Using FLEUR and PBEsol, the density of states near the Fermi level and net spin moment per atom were calculated for 7 crystals of two elements, as listed in the table below. The structures used here come from an earlier relaxation with r2SCAN.

| crystal | DOS within 0.2 eV of the Fermi level (states/eV per atom) | net moment per atom (μB) |
|---|---|---|
| CoPd3 (C2/c) | 1.3 | 0.766 |
| CoRu7 (P-6m2) | 0.9 | 0.143 |
| FeNi3 (Cu3Au type) | 0.7 | 1.186 |
| TiAl5 (R32) | 0.7 | 0.000 |
| VAg8 (I4/mmm) | 0.7 | 0.380 |
| VO2 (P4_2/mnm) | 0.5 | 0.331 |
| CrO2 (P4_2/mnm) | 0.3 | 0.667 |

Looking at the density of states near the Fermi level, CrO2 is at the low end of the table with 0.3 states/eV per atom and CoPd3 at the high end with 1.3 states/eV per atom. Sorting the crystals by net spin moment per atom does not bring any clear order into the density of states near the Fermi level.